### Basal-plane product of resistivity and mean free path and mean nearest-neighbour distance of crystals that contain zirconium

Listed below are the basal-plane product of resistivity and mean free path and mean nearest-neighbour distance of 9 crystals that contain zirconium. The values were calculated with VASP at the PBE+D3(BJ) level.

```
crystal           basal-plane product of resistivity and mean free path (×10⁻¹⁶ Ω m²)  mean nearest-neighbour distance (Å)
ZrPtSe4 (P-3m1)                                                                  57.0                                2.602
ZrF (R-3m)                                                                       43.6                                2.281
Zr2Te2SeS (P3m1)                                                                 35.4                                2.726
ZrTeSe (P3m1)                                                                    35.0                                2.750
Zr2TeSeS2 (P3m1)                                                                 33.6                                2.631
ZrWTeSe3 (P3m1)                                                                  19.5                                2.648
ZrNbSe4 (P-3m1)                                                                  16.0                                2.640
ZrMoTeS3 (P3m1)                                                                  15.3                                2.543
ZrTaSe4 (P-3m1)                                                                  15.2                                2.647
```

The upper end of the basal-plane product of resistivity and mean free path range is occupied by ZrPtSe4 (57.0 ×10⁻¹⁶ Ω m²) and the lower end by ZrTaSe4 (15.2 ×10⁻¹⁶ Ω m²). For the crystals considered here, basal-plane product of resistivity and mean free path and mean nearest-neighbour distance vary largely independently of each other.